## Films that contain gold: work function and density of states near the Fermi level

I ran vdW-DF-C09 calculations in SIESTA 5.4.2 for 7 films that contain gold. The table gives the resulting work function and density of states near the Fermi level for each of them. All calculations start from structures relaxed with another method, PBEsol.

```json
[
  {"crystal": "Li2Al3Au3(111)", "crystal structure": "–", "film": "9 Å, Al at the surface", "work function (eV)": 3.962, "DOS within 0.2 eV of the Fermi level (states/eV per atom)": 0.366},
  {"crystal": "In3Au2Sn(10-11)", "crystal structure": "R-3m", "film": "4.0 Å", "work function (eV)": 4.068, "DOS within 0.2 eV of the Fermi level (states/eV per atom)": 0.594},
  {"crystal": "CuAu5Sn6(10-10)", "crystal structure": "P-3m1", "film": "11.2 Å", "work function (eV)": 4.308, "DOS within 0.2 eV of the Fermi level (states/eV per atom)": 0.493},
  {"crystal": "Li2Au3Pd3(111)", "crystal structure": "–", "film": "9 Å, Pd at the surface", "work function (eV)": 4.609, "DOS within 0.2 eV of the Fermi level (states/eV per atom)": 0.345},
  {"crystal": "GaCoAgAu(110)", "crystal structure": "P4mm", "film": "8.2 Å", "work function (eV)": 4.644, "DOS within 0.2 eV of the Fermi level (states/eV per atom)": 0.768},
  {"crystal": "NiAu(001)", "crystal structure": "C2/m", "film": "4.3 Å", "work function (eV)": 5.161, "DOS within 0.2 eV of the Fermi level (states/eV per atom)": 1.532},
  {"crystal": "Ni3AuPd2(100)", "crystal structure": "–", "film": "13 Å, Au at the surface", "work function (eV)": 5.181, "DOS within 0.2 eV of the Fermi level (states/eV per atom)": 1.468}
]
```

The density of states near the Fermi level ranges from 0.345 states/eV per atom for Li2Au3Pd3(111) up to 1.532 states/eV per atom for NiAu(001). On the whole, density of states near the Fermi level rises with work function in this table, though not in every case. Compare Li2Au3Pd3(111) with In3Au2Sn(10-11): with work function values of 4.609 eV and 4.068 eV, the work function of Li2Au3Pd3(111) is larger. Its density of states near the Fermi level, however, is lower, at 0.345 states/eV per atom against 0.594 states/eV per atom.